**Table of Young's modulus, density and effective hole mass for crystals that contain phosphorus**

This section collects Young's modulus, density and effective hole mass for 9 crystals that contain phosphorus. All values are my own PBEsol results from VASP.

| crystal | structure | Young's modulus (GPa) | density (g/cm³) | hole mass (mₑ) |
|---|---|---|---|---|
| Li9P2N | R-3m | 45.29 | 1.177 | 0.931 |
| Mg6P3BrCl2 | R32 | 45.58 | 2.342 | 0.611 |
| Cd4P6ICl | C2 | 65.78 | 4.859 | 0.507 |
| Al5Sb3AsP | Cm | 84.53 | 3.874 | 0.319 |
| Al3BAsP3 | Pmm2 | 129.85 | 2.896 | 0.307 |
| Al3B2As3P2 | Imm2 | 141.61 | 3.591 | 0.269 |
| Al6Sb2As3P | Cm | 91.44 | 3.743 | 0.235 |
| Ga2In3P5 | C2 | 99.44 | 4.590 | 0.159 |
| AlGaIn4As2P4 | C222 | 87.46 | 4.702 | 0.125 |

As a rule, a higher Young's modulus goes with a smaller effective hole mass here, with some exceptions. Al3BAsP3 goes against this. Its Young's modulus is higher than that of AlGaIn4As2P4 (129.85 GPa against 87.46 GPa), yet its effective hole mass is larger (0.307 mₑ against 0.125 mₑ). There is a further exception in my results. For Al3B2As3P2 I obtain a Young's modulus of 141.61 GPa and an effective hole mass of 0.269 mₑ, whereas for Ga2In3P5 the values are 99.44 GPa and 0.159 mₑ. So Al3B2As3P2 has the higher Young's modulus, yet its effective hole mass is larger than that of Ga2In3P5. Of all entries, Al3B2As3P2 shows the highest Young's modulus (141.61 GPa) and Li9P2N the lowest (45.29 GPa).